Work function, density of states near the Fermi level, mean nearest-neighbour distance and surface energy of films that contain platinum

This table summarises the work function, density of states near the Fermi level, mean nearest-neighbour distance and surface energy of 13 films that contain platinum. The values are not measured but were calculated with PBEsol in VASP.

| crystal | crystal structure | film | work function (eV) | DOS within 0.2 eV of the Fermi level (states/eV per atom) | mean nearest-neighbour distance (Å) | surface energy (J/m²) |
|---|---|---|---|---|---|---|
| PtRu(11-20) | WC type | 9.6 Å | 5.0 | 1.5 | 2.59 | 2.7 |
| Co4NiPt2(100) | C2/m | 4.2 Å | 4.9 | 1.3 | 2.37 | 2.4 |
| FeCoPt2(110) | Pmmm | 4.3 Å | 5.3 | 1.1 | 2.52 | 2.0 |
| FePt(101) | P4/mmm | 10.9 Å | 5.2 | 0.8 | 2.62 | 2.1 |
| CdPtPb(110) | half-Heusler | 4.6 Å | 4.0 | 0.8 | 2.71 | 0.8 |
| NbPt2(010) | Immm | 4.0 Å | 5.4 | 0.7 | 2.66 | 2.9 |
| TiPtGe2(010) | Pmc2_1 | 12.9 Å | 4.9 | 0.7 | 2.52 | 1.5 |
| YCdPt(110) | I4mm | 7.8 Å | 3.9 | 0.6 | 2.85 | 1.0 |
| CuPtO2(110) | Pmna | 9.9 Å | 5.1 | 0.6 | 1.93 | 1.4 |
| NiPtGe2(010) | P2_1/m | 3.6 Å | 4.9 | 0.5 | 2.41 | 1.2 |
| InPtSn(010) | Pmmn | 6.8 Å | 4.5 | 0.5 | 2.72 | 0.9 |
| PdPtSi(10-10) | P-62m | 5.6 Å | 5.0 | 0.4 | 2.39 | 1.9 |
| AlPt(110) | CsCl type | 17.3 Å | 4.8 | 0.4 | 2.60 | 1.2 |

- A larger work function is, for the most part, accompanied by a higher surface energy.
- CuPtO2(110) departs from this trend. Its work function is larger than that of Co4NiPt2(100) (5.1 eV against 4.9 eV), yet its surface energy is lower (1.4 J/m² against 2.4 J/m²).
- Within this set, the largest work function belongs to NbPt2(010) (5.4 eV), while the smallest work function is found for YCdPt(110) (3.9 eV).